Listed here are 8 crystals that contain cadmium together with their minimum direct gap and volume per atom. The values come from PBE+D3 calculations run in VASP. The mean atomic mass in the table follows from the chemical formula alone. Whether every crystal here can be made is beyond what these calculations show. Some of them exist only on paper.

```
crystal       structure  minimum direct gap (eV)  volume per atom (Å³)  mean atomic mass (u)
Zn3CdTe4           Amm2                     0.93                 29.98                102.37
Cd4Te2SeS          Pmm2                     0.49                 30.63                101.98
Cd2TeS            P-4m2                     0.52                 29.77                 96.12
CdSe        zinc blende                     0.57                 28.61                 95.69
ZnCd3Se4          P-43m                     0.70                 27.07                 89.81
ZnCd2Hg2S5         Imm2                     0.50                 24.18                 85.17
Sr2CdP2            Ibam                     1.01                 26.85                 69.92
MgCdSn2O6            R3                     1.77                 12.39                 47.01
```

Of all entries, MgCdSn2O6 shows the smallest volume per atom, 12.39 Å³, while Cd4Te2SeS shows the largest, 30.63 Å³. In most cases, a crystal whose mean atomic mass is higher also has a larger volume per atom. For Zn3CdTe4 and Cd4Te2SeS, the relation is reversed. The mean atomic mass of Zn3CdTe4 is higher (102.37 u against 101.98 u), but its volume per atom is smaller (29.98 Å³ against 30.63 Å³). The mean volume per atom is 30.13 Å³ among the 3 crystals that contain tellurium and 23.82 Å³ among those that do not.